We calculated the ionisation energy and net spin moment per atom of 6 sheets that contain chlorine with LDA in GPAW 26.7.0. The table collects the results. The calculations use structures previously relaxed with rev-vdW-DF2.

```
crystal           form  ionisation energy (eV)  net moment per atom (μB)
MnCl2         2 layers                    6.32                       1.7
CrCl3     single layer                    6.66                       0.8
MnGeCl6       2 layers                    6.12                       0.6
MnCdCl4       2 layers                    6.48                       0.8
NiCl2         2 layers                    6.55                       0.7
Ag2ReCl6  single layer                    6.33                       0.3
```

The net spin moment per atom ranges from 0.3 μB for Ag2ReCl6 to 1.7 μB for MnCl2. Across the table, the ionisation energy gives no clear indication of the net spin moment per atom. Nearly equal ionisation energy does not imply similar net spin moment per atom: MnCl2 and Ag2ReCl6 have 6.32 eV and 6.33 eV, but 1.7 μB and 0.3 μB.